**Point defects in crystals that contain silicon: calculated density of states near the Fermi level and distance to the site's neighbours**

Calculations with r2SCAN, carried out in the unnamed code, provide the density of states near the Fermi level and distance to the site's neighbours of the 7 point defects in crystals that contain silicon listed below.

| crystal | crystal structure | defect | DOS within 0.4 eV of the Fermi level (states/eV per atom) | mean distance to neighbours (Å) |
|---|---|---|---|---|
| ThSi | Pnma | La-doped, cell of 32 atoms | 0.7 | 3.153 |
| Ta2Si | I4/mcm | 12.5% Sn | 0.6 | 2.723 |
| Pt2Si | I4/mmm | 6.25% Zn | 0.3 | 2.696 |
| TaSi2 | Fddd | 25% Zr | 0.3 | 2.904 |
| CoSi2 | fluorite | Cu-doped, cell of 24 atoms | 0.3 | 2.382 |
| Ta2W2Si7Ge | Cm | 3.57% As | 0.2 | 2.692 |
| Si5Ge3C2 | Cm | As-doped, cell of 30 atoms | 0.1 | 2.353 |

Of the crystals in the table, La-doped ThSi has the largest distance to the site's neighbours, at 3.153 Å, and As-doped Si5Ge3C2 has the smallest, at 2.353 Å. In general, crystals with a larger distance to the site's neighbours also have a higher density of states near the Fermi level, although the relation is not strict. One exception is TaSi2 with 25% Zr, compared with Ta2Si with 12.5% Sn. Although the distance to the site's neighbours of TaSi2 with 25% Zr is larger (2.904 Å against 2.723 Å), its density of states near the Fermi level (0.3 states/eV per atom) is lower than that of Ta2Si with 12.5% Sn (0.6 states/eV per atom). A close match in distance to the site's neighbours does not imply a close match in density of states near the Fermi level. The distance to the site's neighbours of Ta2Si with 12.5% Sn is 2.723 Å and that of Pt2Si with 6.25% Zn is 2.696 Å, while the corresponding densities of states near the Fermi level are 0.6 states/eV per atom and 0.3 states/eV per atom.